Calculated substitution energy and density of states near the Fermi level of phosphorus-doped crystals

Below you will find 8 phosphorus-doped crystals, together with their substitution energy and density of states near the Fermi level. These numbers were calculated using VASP 6.6.1 and PBEsol.

```
crystal	crystal structure	defect	substitution energy (eV)	DOS within 0.4 eV of the Fermi level (states/eV per atom)
Ti3CrN4	P4/mmm	P-doped, cell of 32 atoms	4.202	0.4
Sb3Te2	R-3m	P-doped, cell of 65 atoms	0.883	0.5
TiPtTeSe3	–	P-doped, sheet, cell of 36 atoms	0.747	0.2
ZrTiAs2	P-6m2	P-doped, cell of 32 atoms	-0.322	0.4
NbN	WC type	P-doped, cell of 36 atoms	2.954	0.1
WMo3C4	P-6m2	P-doped, cell of 24 atoms	0.366	0.2
ZrHfC2	R-3m	P-doped, cell of 28 atoms	0.147	0.2
Si3Ge4Sn	P3m1	P-doped, cell of 32 atoms	0.423	0.1
```

Of the crystals in the table, P-doped Ti3CrN4 has the highest substitution energy, at 4.202 eV, and P-doped ZrTiAs2 has the lowest, at -0.322 eV. In this table, the density of states near the Fermi level and the substitution energy show no clear relation to each other. Here the defects carry no charge, and atoms are taken from or given to the pure elements.